The table below gives the Fermi velocity and maximum atomic spin moment of 6 crystals of three elements, as calculated with LDA in PySCF. All structures used here had first been relaxed with PBE. Unlike the other columns, the mean atomic mass follows from the formula and not from the calculations.

```
crystal            mean atomic mass (u)  mean Fermi velocity (×10⁵ m/s)  max. spin moment of an atom (μB)
TiNbN2 (P-6m2)                    42.20                             2.5                              0.00
CoAgO2 (P4/mmm)                   49.70                             2.1                              2.65
Eu2AlHg (Heusler)                132.87                             4.4                              7.03
Eu2InHg (Heusler)                154.83                             4.7                              7.04
Eu2CdHg (Heusler)                154.23                             4.9                              7.05
Eu2HgBi (Heusler)                178.37                             4.8                              7.19
```

Of all crystals listed, Eu2HgBi has the largest maximum atomic spin moment, at 7.19 μB, and TiNbN2 the smallest, at 0.00 μB. The mean atomic mass and the maximum atomic spin moment broadly rise together: the crystals with a higher mean atomic mass mostly have a larger maximum atomic spin moment. An exception is seen with Eu2InHg and Eu2CdHg: Eu2InHg has the higher mean atomic mass (154.83 u against 154.23 u), yet its maximum atomic spin moment (7.04 μB) is smaller than that of Eu2CdHg (7.05 μB).